For 11 films that contain sulfur I ran r2SCAN calculations in the unnamed plane-wave code. The table gives the resulting band gap and ionisation energy. All structures had been relaxed with PBE first.

\begin{tabular}{lrrrr}
\hline
crystal & crystal structure & film & band gap (eV) & ionisation energy (eV) \\
\hline
CuAsS(100) & Pnma & 17.1 Å & 0.20 & 4.46 \\
PdSeS(100) & Pca2\_1 & 11.7 Å & 0.63 & 5.27 \\
Pb3Se2S(001) & Immm & 13.0 Å & 1.24 & 4.89 \\
SnPb4S5(100) & I4/mmm & 8.5 Å & 1.42 & 4.66 \\
Cd6TeSe2S3(10-10) & P31m & 13.0 Å & 1.67 & 5.96 \\
CdS(10-10) & wurtzite & 18.1 Å & 1.68 & 6.22 \\
CdPbSeS(11-20) & R3m & 8.5 Å & 2.04 & 5.50 \\
CdHgS2(11-20) & P3m1 & 4.2 Å & 2.15 & 6.15 \\
ZnS(10-10) & P6\_3mc & 16.7 Å & 2.28 & 6.07 \\
Li3PSe2S2(100) & P-42\_1m & 9.2 Å & 2.37 & 6.23 \\
MgZn3Se2S2(11-20) & P3m1 & 8.0 Å & 2.84 & 6.26 \\
\hline
\end{tabular}

Where the band gap is larger, the ionisation energy is mostly higher as well. Compare SnPb4S5(100) and PdSeS(100). The band gap of SnPb4S5(100) is larger (1.42 eV against 0.63 eV), but its ionisation energy, 4.66 eV, is lower than that of PdSeS(100), 5.27 eV.